Computed density, Young's modulus and mean nearest-neighbour distance for a set of crystals that contain silicon

The density, Young's modulus and mean nearest-neighbour distance shown for these 10 crystals that contain silicon are calculated values, obtained with SevenNet-l3i5 in SevenNet. The mean atomic mass column is read off the formula, not computed in the runs.

| crystal | structure | mean atomic mass (u) | density (g/cm³) | Young's modulus (GPa) | mean nearest-neighbour distance (Å) |
|---|---|---|---|---|---|
| PtIrSi2 | P2_1/m | 110.9 | 12.2 | 96.5 | 2.407 |
| PdIr3Si3Ge | Pm | 105.0 | 11.7 | 118.3 | 2.441 |
| PdPt3Si2Ge2 | Pm | 111.6 | 11.5 | 78.3 | 2.497 |
| PtSi | zinc blende | 111.6 | 9.3 | 12.9 | 2.348 |
| ScTaSiGe | Pmc2_1 | 81.7 | 8.0 | 140.7 | 2.579 |
| Ti4PtSi3 | Pm | 58.9 | 6.2 | 146.9 | 2.528 |
| ZrV3Si2Ge2 | Pm | 55.7 | 6.1 | 147.5 | 2.484 |
| SnSiO4 | P-42_1m | 35.1 | 5.7 | 306.2 | 1.845 |
| HfSi4Ge6Sn | C222 | 70.4 | 4.9 | 61.9 | 2.456 |
| NbVSi3C5 | P3m1 | 28.8 | 4.2 | 179.8 | 1.928 |

The highest Young's modulus in the table belongs to SnSiO4, at 306.2 GPa, and the lowest Young's modulus to PtSi, at 12.9 GPa. Crystals with a higher mean atomic mass tend to have a lower Young's modulus. PtIrSi2 and HfSi4Ge6Sn do not fit the pattern. The mean atomic mass of PtIrSi2, 110.9 u, is higher than that of HfSi4Ge6Sn, 70.4 u, but its Young's modulus is higher: 96.5 GPa versus 61.9 GPa.